## Computed volumes per atom in a set of crystals of space group Pmmm

The table below lists volumes per atom for 16 crystals of space group Pmmm, calculated with r2SCAN in VASP. Mean atomic masses follow from the formulas alone and are not part of the computed results.

| crystal | volume per atom (Å³) | mean atomic mass (u) |
|---|---|---|
| CoPd3Si8 | 14.92 | 50 |
| Ti3TaSi4 | 14.80 | 55 |
| AlAgPtRh | 14.86 | 108 |
| TiWO4 | 10.91 | 49 |
| Mg3ZnO4 | 9.37 | 25 |
| ZrNb3C4 | 11.65 | 52 |
| Hg4SeS3 | 21.83 | 122 |
| Mg3HgTe2Se2 | 24.38 | 86 |
| MgSnS2 | 21.29 | 52 |
| Cd3Hg3Te5S | 27.01 | 134 |
| Zr3NbO8 | 10.82 | 41 |
| CsSnIBrCl | 40.98 | 99 |
| HfTi2TaSi4 | 15.53 | 71 |
| Na3InS2 | 27.59 | 41 |
| Sn2Pb2Te3Se | 32.33 | 139 |
| YAl2InN4 | 11.38 | 39 |

The data show that a higher mean atomic mass is usually found alongside a larger volume per atom. Na3InS2 and AlAgPtRh do not follow the tendency. The volume per atom is 27.59 Å³ for Na3InS2 and 14.86 Å³ for AlAgPtRh, so larger for Na3InS2, while the mean atomic mass of Na3InS2 (41 u) is lower than that of AlAgPtRh (108 u). The volume per atom ranges from 9.37 Å³ for Mg3ZnO4 to 40.98 Å³ for CsSnIBrCl. CoPd3Si8 and AlAgPtRh have nearly the same volume per atom (14.92 Å³ and 14.86 Å³) but clearly different values of mean atomic mass (50 u and 108 u).

Not all of these crystals are known to be obtainable. Such calculations cannot decide this, and some exist only in calculation.